The table lists the calculated elastic constant C13, density, volume per atom and maximum zone-centre phonon frequency without LO shift of 6 crystals that contain magnesium. All values were obtained with PET-MAD-S 1.6+D3(BJ) in UPET 0.3.1.

| crystal | structure | C13 (GPa) | density (g/cm³) | volume per atom (Å³) | max. phonon at Γ, no LO shift (cm⁻¹) |
|---|---|---|---|---|---|
| MgTe | wurtzite | 24.63 | 3.803 | 33.2 | 285 |
| Mg3Te2Se | I-4m2 | 34.58 | 3.689 | 30.5 | 312 |
| Mg2Cd4TeS5 | P3m1 | 39.08 | 4.253 | 25.6 | 394 |
| MgCdHgS3 | P3m1 | 43.51 | 4.929 | 24.3 | 388 |
| MgBeHgS3 | P3m1 | 45.93 | 4.459 | 20.5 | 638 |
| MgHgS2 | P-4m2 | 53.06 | 5.012 | 23.9 | 359 |

The elastic constant C13 is highest for MgHgS2, at 53.06 GPa, and lowest for MgTe, at 24.63 GPa. Ordering the crystals by elastic constant C13 shows that the volume per atom is generally smaller where the elastic constant C13 is higher. Compared with MgBeHgS3, MgHgS2 has a higher elastic constant C13 (53.06 GPa against 45.93 GPa) but a volume per atom that is larger (23.9 Å³ against 20.5 Å³). This pair runs against the tendency. The mean elastic constant C13 is 32.76 GPa among the 3 crystals that contain tellurium and 47.50 GPa among the others.